Listed below are 8 crystals of space group Pm. For each, the mean nearest-neighbour distance and formation energy were obtained by calculation with r2SCAN in VASP 6.6.1.

<table>
<tr><th>crystal</th><th>mean nearest-neighbour distance (Å)</th><th>formation energy (eV/atom)</th></tr>
<tr><td>Mg2ZnCdTe2O2</td><td>2.2031</td><td>−1.33</td></tr>
<tr><td>Al5InP4N2</td><td>2.1148</td><td>−0.71</td></tr>
<tr><td>Ta2W2Si7Ge</td><td>2.6295</td><td>−0.29</td></tr>
<tr><td>TaNbW2Si6Ge2</td><td>2.6385</td><td>−0.27</td></tr>
<tr><td>Nb2BiSbO10</td><td>1.9430</td><td>−1.98</td></tr>
<tr><td>HfTi2WO8</td><td>1.9673</td><td>−3.09</td></tr>
<tr><td>AlIn3AsN3</td><td>2.0951</td><td>−0.34</td></tr>
<tr><td>AlIn2P2N</td><td>2.2338</td><td>−0.36</td></tr>
</table>

The formation energy and the mean nearest-neighbour distance tend to rise together across the table. An exception is AlIn3AsN3 compared with Mg2ZnCdTe2O2. Although AlIn3AsN3 has the higher formation energy, −0.34 eV/atom against −1.33 eV/atom, its mean nearest-neighbour distance of 2.0951 Å is smaller than the 2.2031 Å of Mg2ZnCdTe2O2. The 3 crystals that contain oxygen have a mean formation energy of −2.13 eV/atom. For the remaining crystals the mean is −0.39 eV/atom.